In the table, 12 point defects in crystals that contain cobalt appear with their substitution energy and density of states near the Fermi level. Each value was calculated with r2SCAN in the unnamed code.

| crystal | crystal structure | defect | substitution energy (eV) | DOS within 0.4 eV of the Fermi level (states/eV per atom) |
|---|---|---|---|---|
| Al6CoRh2Ru3 | Cmmm | Ir-doped, cell of 48 atoms | -1.283 | 0.429 |
| Co3Ni2Si10 | C2/m | Fe-doped, cell of 30 atoms | 1.002 | 0.271 |
| FeCo2Si | Heusler | Sn-doped, cell of 32 atoms | 1.913 | 0.328 |
| Ti4Co7Ge6 | Im-3m | Al-doped, cell of 34 atoms | -0.066 | 0.669 |
| CoPtSi4 | R-3m | Al-doped, cell of 24 atoms | 3.443 | 0.254 |
| HfCoNiSi2 | C2/m | Ga-doped, cell of 30 atoms | 1.085 | 0.592 |
| CoSi2 | fluorite | Mo-doped, cell of 24 atoms | 1.987 | 0.260 |
| TaCo2 | cubic Laves | Ru-doped, cell of 24 atoms | -0.093 | 1.014 |
| CoNi3Si4 | Pm | Al-doped, cell of 32 atoms | 0.101 | 0.275 |
| Co3NiSi8 | Cmmm | Ru-doped, cell of 24 atoms | 0.698 | 0.265 |
| Co5NiS8 | F-43m | Cu-doped, cell of 56 atoms | 0.128 | 0.572 |
| CeCo2Si2 | I4/mmm | Y-doped, cell of 25 atoms | -0.485 | 0.939 |

Of all entries, Ru-doped TaCo2 had the highest density of states near the Fermi level (1.014 states/eV per atom) and Al-doped CoPtSi4 the lowest density of states near the Fermi level (0.254 states/eV per atom). On the whole, the density of states near the Fermi level was lower where the substitution energy was higher. For Ga-doped HfCoNiSi2 compared with Al-doped CoNi3Si4, the tendency was reversed. The substitution energy was 1.085 eV against 0.101 eV, while the density of states near the Fermi level was 0.592 states/eV per atom against 0.275 states/eV per atom, so Ga-doped HfCoNiSi2 had the higher substitution energy and still the higher density of states near the Fermi level. Taking only the 8 crystals that contain silicon, we obtained a mean density of states near the Fermi level of 0.398 states/eV per atom, compared with 0.671 states/eV per atom for all others. The defect energies were computed for neutral defects, with atoms exchanged with the pure elements.